Collected below are the entropy at 298 K, Poisson's ratio and heat capacity at 300 K of 14 crystals that contain nitrogen, obtained from PET-OMAD-S calculations carried out with UPET 0.3.1.

```json
[
  {"crystal": "B3AsN2", "structure": "I-4m2", "entropy at 298 K (J/(K·mol of atoms))": 8.10, "Poisson's ratio": 0.170, "isobaric heat capacity at 300 K (J/(K·mol of atoms))": 12.92},
  {"crystal": "B2PN", "structure": "P3m1", "entropy at 298 K (J/(K·mol of atoms))": 8.51, "Poisson's ratio": 0.199, "isobaric heat capacity at 300 K (J/(K·mol of atoms))": 13.47},
  {"crystal": "Si2N2O", "structure": "Cmc2_1", "entropy at 298 K (J/(K·mol of atoms))": 10.96, "Poisson's ratio": 0.196, "isobaric heat capacity at 300 K (J/(K·mol of atoms))": 14.05},
  {"crystal": "GaAlN2", "structure": "I-42d", "entropy at 298 K (J/(K·mol of atoms))": 13.81, "Poisson's ratio": 0.261, "isobaric heat capacity at 300 K (J/(K·mol of atoms))": 16.72},
  {"crystal": "CuPN2", "structure": "I-42d", "entropy at 298 K (J/(K·mol of atoms))": 16.35, "Poisson's ratio": 0.306, "isobaric heat capacity at 300 K (J/(K·mol of atoms))": 16.54},
  {"crystal": "LiNO3", "structure": "R-3c", "entropy at 298 K (J/(K·mol of atoms))": 16.44, "Poisson's ratio": 0.205, "isobaric heat capacity at 300 K (J/(K·mol of atoms))": 16.71},
  {"crystal": "ZrTi3N4", "structure": "Pm-3m", "entropy at 298 K (J/(K·mol of atoms))": 16.79, "Poisson's ratio": 0.254, "isobaric heat capacity at 300 K (J/(K·mol of atoms))": 19.12},
  {"crystal": "ZrTiN2", "structure": "P4/mmm", "entropy at 298 K (J/(K·mol of atoms))": 17.82, "Poisson's ratio": 0.262, "isobaric heat capacity at 300 K (J/(K·mol of atoms))": 19.50},
  {"crystal": "HfTiN2", "structure": "P4/mmm", "entropy at 298 K (J/(K·mol of atoms))": 19.23, "Poisson's ratio": 0.258, "isobaric heat capacity at 300 K (J/(K·mol of atoms))": 19.29},
  {"crystal": "GaInN2", "structure": "I-42d", "entropy at 298 K (J/(K·mol of atoms))": 20.20, "Poisson's ratio": 0.296, "isobaric heat capacity at 300 K (J/(K·mol of atoms))": 18.92},
  {"crystal": "ZrTaN2", "structure": "P-3m1", "entropy at 298 K (J/(K·mol of atoms))": 20.49, "Poisson's ratio": 0.245, "isobaric heat capacity at 300 K (J/(K·mol of atoms))": 19.72},
  {"crystal": "GaIn2N3", "structure": "I-4m2", "entropy at 298 K (J/(K·mol of atoms))": 21.14, "Poisson's ratio": 0.313, "isobaric heat capacity at 300 K (J/(K·mol of atoms))": 19.23},
  {"crystal": "In3P2N", "structure": "I-4m2", "entropy at 298 K (J/(K·mol of atoms))": 29.67, "Poisson's ratio": 0.314, "isobaric heat capacity at 300 K (J/(K·mol of atoms))": 22.00},
  {"crystal": "BaSr3Br2N2", "structure": "Pm", "entropy at 298 K (J/(K·mol of atoms))": 37.86, "Poisson's ratio": 0.257, "isobaric heat capacity at 300 K (J/(K·mol of atoms))": 24.29}
]
```

Broadly speaking, entropy at 298 K and heat capacity at 300 K move together: the crystals whose entropy at 298 K is higher mostly show a higher heat capacity at 300 K. Counter to this trend, the entropy at 298 K of GaInN2 (20.20 J/(K·mol of atoms)) is higher than that of ZrTiN2 (17.82 J/(K·mol of atoms)), and yet the heat capacity at 300 K of GaInN2 (18.92 J/(K·mol of atoms)) is lower than that of ZrTiN2 (19.50 J/(K·mol of atoms)). At the upper end of the heat capacity at 300 K values stands BaSr3Br2N2 with 24.29 J/(K·mol of atoms). The lower end is held by B3AsN2, with 12.92 J/(K·mol of atoms).